**Calculated effective electron mass and band gap of crystals of space group I-4**

Listed: effective electron mass and band gap of 11 crystals of space group I-4, computed with PBEsol in VASP 6.6.1.

| crystal | electron mass (mₑ) | band gap (eV) |
|---|---|---|
| ZrHfNbAlO8 | 1.33 | 2.96 |
| Ba2WTeO8 | 0.96 | 3.01 |
| BaCaW2S8 | 0.94 | 1.10 |
| BaCaGe2H4O8 | 0.42 | 4.14 |
| SrCaSnPbO6 | 0.25 | 0.93 |
| SiGeSn2O8 | 0.21 | 1.59 |
| LiIn2AgS4 | 0.18 | 1.24 |
| LiIn2AgSe4 | 0.11 | 0.76 |
| LiIn2AgTe4 | 0.10 | 0.81 |
| Ga4As2PN | 0.06 | 0.42 |
| AlGa4Sb5 | 0.02 | 0.29 |

The largest effective electron mass is found for ZrHfNbAlO8 (1.33 mₑ), the smallest for AlGa4Sb5 (0.02 mₑ). A larger effective electron mass mostly goes with a larger band gap here. Against this trend, the band gap of ZrHfNbAlO8 (2.96 eV) is smaller than that of BaCaGe2H4O8 (4.14 eV), even though the effective electron mass of ZrHfNbAlO8 (1.33 mₑ) is larger than that of BaCaGe2H4O8 (0.42 mₑ). The 3 crystals that contain barium have a mean effective electron mass of 0.77 mₑ, the others a mean of 0.28 mₑ.